Calculations with PBEsol in SIESTA were carried out for 7 films that contain germanium. The table lists the resulting density of states near the Fermi level and net spin moment per atom. The geometries used were taken from prior relaxations with PBE.

| crystal | crystal structure | film | DOS within 0.2 eV of the Fermi level (states/eV per atom) | net moment per atom (μB) |
|---|---|---|---|---|
| MnCoGe(11-20) | P6_3/mmc | 8.2 Å | 0.87 | 1.24 |
| MnGe(001) | P2_13 | 9.5 Å | 0.69 | 1.16 |
| LaMn2Ge2(101) | I4/mmm | 7.6 Å | 0.75 | 1.06 |
| MnGaGe(100) | P4/nmm | 7.9 Å | 0.52 | 0.88 |
| FeGe(001) | P2_13 | 9.3 Å | 0.87 | 0.85 |
| Ni6PtGe(111) | – | 8 Å, Ge at the surface | 1.58 | 0.40 |
| CrMoSiGe(001) | P2_1 | 9.7 Å | 0.68 | 0.32 |

The density of states near the Fermi level and the net spin moment per atom appeared unrelated for this set. The upper end of the net spin moment per atom range was 1.24 μB, for MnCoGe(11-20). The lower end was 0.32 μB, for CrMoSiGe(001).